## Formation energy, density and mean nearest-neighbour distance of crystals that contain hafnium

The table lists formation energy, density and mean nearest-neighbour distance for 7 crystals that contain hafnium, calculated with r2SCAN in the unnamed plane-wave code. The mean atomic mass is not a calculated result. It follows from the formula.

| crystal | mean atomic mass (u) | formation energy (eV/atom) | density (g/cm³) | mean nearest-neighbour distance (Å) |
|---|---|---|---|---|
| MgHfO3 (I4/mcm) | 50 | -3.0701 | 6.811 | 2.099 |
| ZrHf3W2N6 (R3) | 90 | -1.0636 | 13.180 | 2.230 |
| Hf5NbB4 (P4/m) | 103 | -0.5317 | 12.006 | 2.276 |
| Hf3C2 (P6_3/mmc) | 112 | -0.8743 | 12.275 | 2.240 |
| Hf6C5N (C2/m) | 95 | -1.3159 | 12.827 | 2.307 |
| Hf3NbC4 (Pm-3m) | 85 | -1.0375 | 11.569 | 2.298 |
| ZrHf2NbO8 (R3m) | 56 | -3.4025 | 8.645 | 2.176 |

Of all entries, ZrHf3W2N6 reaches the highest density (13.180 g/cm³), while MgHfO3 has the lowest (6.811 g/cm³). The density and the mean atomic mass tend to increase together across the table. ZrHf3W2N6 and Hf5NbB4 go against this: ZrHf3W2N6 has the higher density (13.180 g/cm³ against 12.006 g/cm³), yet its mean atomic mass is lower, 90 u against 103 u. Hf5NbB4 has the heavier atoms but is the less dense of the two. Its atoms take up more room: 14.2 Å³ per atom against 11.3 Å³ for ZrHf3W2N6. Density is mean atomic mass over volume per atom, so the larger volume outweighs the extra mass.